Table of mean nearest-neighbour distance and density for crystals of space group Pm-3m that contain sulfur

For 14 crystals of space group Pm-3m that contain sulfur, the mean nearest-neighbour distance and density were calculated with PBE using SIESTA, and the results are given in the following table. The column of mean atomic mass followed from the formula alone and was not part of the calculated results.

```
crystal  mean nearest-neighbour distance (Å)  density (g/cm³)  mean atomic mass (u)
S                                      2.591             3.06                  32.1
Mg3ZnS4                                2.612             3.10                  33.3
Mg3CdS4                                2.668             3.43                  39.2
Mg3PbS4                                2.766             4.01                  51.0
MgZn3S4                                2.577             4.23                  43.6
Ba4SeS3                                3.257             4.35                  90.6
Ba4Se3S                                3.314             4.67                 102.3
BaCd3S4                                2.909             5.08                  75.4
La4P3S                                 3.010             5.18                  85.1
La4PS3                                 2.972             5.40                  85.3
Sn3PbS4                                2.962             5.52                  86.4
SnPb3S4                                3.003             6.66                 108.6
Lu3ScS4                                2.679             7.54                  87.3
Lu3PbS4                                2.783             8.29                 107.5
```

The table showed a tendency for the mean atomic mass to be higher in crystals where the mean nearest-neighbour distance was larger. One exception was La4P3S, whose mean nearest-neighbour distance of 3.010 Å was larger than the 2.783 Å of Lu3PbS4, while its mean atomic mass, 85.1 u, was lower than that of Lu3PbS4, 107.5 u.

In the comparison of BaCd3S4 with Lu3ScS4, the tendency did not hold either. BaCd3S4 reached the larger mean nearest-neighbour distance of the two (2.909 Å versus 2.679 Å), yet its mean atomic mass (75.4 u) was lower than that of Lu3ScS4 (87.3 u). For Mg3PbS4 and Lu3PbS4, the mean nearest-neighbour distance was close (2.766 Å and 2.783 Å), whereas the mean atomic mass was not: 51.0 u for Mg3PbS4 and 107.5 u for Lu3PbS4.